## Computed defect formation energy, maximum shift of a host atom and outward shift of the neighbours for a set of lanthanum vacancies

The defect formation energy, maximum shift of a host atom and outward shift of the neighbours shown for these 10 lanthanum vacancies are calculated values, obtained with PET-OMAD-S in UPET 0.3.1.

\begin{tabular}{lrrrrr}
\hline
crystal & crystal structure & defect & defect formation energy (eV) & max. shift of a host atom (Å) & mean outward shift of neighbours (Å) \\
\hline
La7PdRuTe2 & Cm & La vacancy (site 7 of 7), cell of 32 atoms & 1.5 & 1.2 & 0.28 \\
LaScIr4 & F-43m & La vacancy, cell of 23 atoms & 3.1 & 0.6 & -0.18 \\
LaPt3Si & P4mm & La vacancy, cell of 29 atoms & 4.5 & 0.1 & -0.03 \\
La6MgAl & P4/mmm & La vacancy (next to 2 Al, 8 La and 2 Mg), cell of 31 atoms & 0.9 & 0.6 & -0.14 \\
LaSn3 & Cu3Au type & La vacancy, cell of 31 atoms & 0.2 & 0.1 & -0.13 \\
LaIr3B2 & P6/mmm & La vacancy, cell of 35 atoms & 3.6 & 0.2 & -0.03 \\
LaPt2Si & R-3m & La vacancy, cell of 31 atoms & 4.2 & 0.1 & 0.01 \\
LaBi & rock salt & La vacancy, cell of 31 atoms & 1.5 & 0.1 & 0.02 \\
La2ZnPtGe2 & P-6m2 & La vacancy, cell of 23 atoms & 3.8 & 0.2 & 0.01 \\
LaScPd6 & P4/mmm & La vacancy, cell of 31 atoms & 4.5 & 0.3 & -0.14 \\
\hline
\end{tabular}

Set against each other, the defect formation energies and maximum shifts of a host atom of these crystals scatter without a clear pattern. The 3 crystals that contain platinum have a mean defect formation energy of 4.2 eV, against 2.2 eV for the rest.